## Band gaps in a set of crystals that contain selenium

The table below gives the band gaps of 9 crystals that contain selenium, calculated with LDA in SIESTA. The geometries used here are not relaxed with the same method as the properties. They come from an earlier relaxation with HSE06. The mean atomic mass is not a calculated result but follows directly from the chemical formula.

```
crystal,mean atomic mass (u),band gap (eV)
Ca2Mg4Se3S3 (P2/m),42.54,2.50
Li2AlGaSe4 (I-4),53.31,2.49
Mg2CdSe3 (Cc),66.32,1.77
AlAgSe2 (I-42d),73.20,1.21
AlGaAg2Se4 (I-4),78.54,0.74
AlGaAu2Se4 (I-4),100.82,0.00
Ag2HgSiTeSe3 (Cm),101.12,0.00
CdSn4Se5 (I4/m),98.21,0.00
ZnCd5Se6 (C2),91.77,0.00
```

The band gap and the mean atomic mass broadly move in opposite directions: entries whose band gap is larger mostly have a mean atomic mass that is lower.